Each of the 8 sheets that contain hydrogen in this table comes with its layer spacing and electron affinity, as calculated with rev-vdW-DF2 in VASP.

```
crystal                  form  layer spacing (Å)  electron affinity (eV)
LiHO                 3 layers              4.309                     1.5
AlHO2                3 layers              6.023                     1.7
NiH2O2               2 layers              4.495                     1.8
MnH2O2               2 layers              4.633                     2.0
ZnCdH4O4             2 layers              4.610                     2.3
PbHClO               2 layers              6.498                     3.2
SiH                  3 layers              5.005                     3.2
Si3H      parallel, H over Si             11.297                     3.9
```

There is a clear tendency here for a larger layer spacing to come with a larger electron affinity. Compare AlHO2 with ZnCdH4O4. AlHO2 has a larger layer spacing, 6.023 Å against 4.610 Å, and still its electron affinity, at 1.7 eV, is smaller than that of ZnCdH4O4, at 2.3 eV.